**Calculated maximum gap near the Fermi level, distance to the site's neighbours and change in volume per atom of point defects in crystals that contain strontium**

Calculations with PBEsol in GPAW 26.7.0 give the maximum gap near the Fermi level, distance to the site's neighbours and change in volume per atom of the 12 point defects in crystals that contain strontium collected in the table.

\begin{tabular}{lrrrrr}
\hline
crystal & crystal structure & defect & max. gap near the Fermi level (eV) & mean distance to neighbours (Å) & change in volume (\%) \\
\hline
SrSi6N8 & Imm2 & O-doped, cell of 30 atoms & 2.96 & 1.690 & -0.272 \\
SrInAs & P3m1 & 25\% Na & 0.21 & 3.035 & -2.719 \\
BaSrCl4 & P4/mmm & 12.5\% Cs & 5.01 & 3.303 & 1.229 \\
Sr3P2O8 & R-3m & 3.12\% F & 2.74 & 2.217 & 1.204 \\
SrLi4Se2I2 & P4/mmm & Cl-doped, cell of 36 atoms & 2.26 & 3.121 & -1.629 \\
SrLi4Se2Br2 & P4/mmm & Cl-doped, cell of 36 atoms & 2.71 & 2.474 & 0.007 \\
SrSnO3 & Imma & 16.7\% Cl & 0.81 & 2.673 & 18.653 \\
BaSrScTaO6 & F-43m & Hf-doped, cell of 40 atoms & 3.07 & 2.070 & 0.496 \\
SrH2 & fluorite & Y-doped, cell of 48 atoms & 0.35 & 2.274 & -2.611 \\
Sr2Si & Pnma & 25\% P & 0.33 & 3.356 & -1.425 \\
Sr4Se3S & R-3m & Cl-doped, cell of 32 atoms & 2.05 & 3.114 & -0.361 \\
SrF2 & fluorite & Se-doped, cell of 24 atoms & 4.31 & 2.746 & 7.936 \\
\hline
\end{tabular}

On the whole, the change in volume per atom is larger where the maximum gap near the Fermi level is larger, though the tendency is not without exceptions. The tendency has exceptions. One is O-doped SrSi6N8, which has a larger maximum gap near the Fermi level than SrSnO3 with 16.7% Cl (2.96 eV against 0.81 eV) but a change in volume per atom of −0.272 %, smaller than the 18.653 % of SrSnO3 with 16.7% Cl. Of all the crystals listed, BaSrCl4 with 12.5% Cs has the largest maximum gap near the Fermi level (5.01 eV) and SrInAs with 25% Na the smallest (0.21 eV).